For 8 crystals of space group P2/m, volume per atom, bulk modulus and Young's modulus were calculated with PET-MAD-S 1.6+D3(BJ) using UPET. The results are tabulated below. Mean atomic masses follow from the chemical formulas and are not results of the calculations.

```
crystal    mean atomic mass (u)  volume per atom (Å³)  bulk modulus (GPa)  Young's modulus (GPa)
YSc2Al3N6                    29                  10.8              181.55                  343.2
BiSbTe3                     143                  34.0               28.16                   39.7
Sb2TeSeS                     96                  27.9               36.11                   49.9
YSc2AlN4                     33                  11.4              189.77                  332.6
YSc2InN4                     44                  12.4              179.80                  305.5
YSc5N6                       33                  11.7              189.52                  376.4
YSc2GaN4                     38                  11.7              188.69                  302.1
SnSeS                        77                  24.5               36.67                   49.7
```

The bulk modulus is highest for YSc2AlN4, at 189.77 GPa, and lowest for BiSbTe3, at 28.16 GPa. Where the mean atomic mass is higher, the bulk modulus is mostly lower. One exception is YSc2AlN4 compared with YSc2Al3N6: its mean atomic mass is higher (33 u against 29 u), but its bulk modulus is higher (189.77 GPa against 181.55 GPa). Along YSc2AlN4 189.77 GPa, YSc2GaN4 188.69 GPa, YSc2InN4 179.80 GPa, where only one element changes down its group, the bulk modulus falls at each step. Whether every crystal listed here can be made is not settled by these calculations. Some are known only on paper.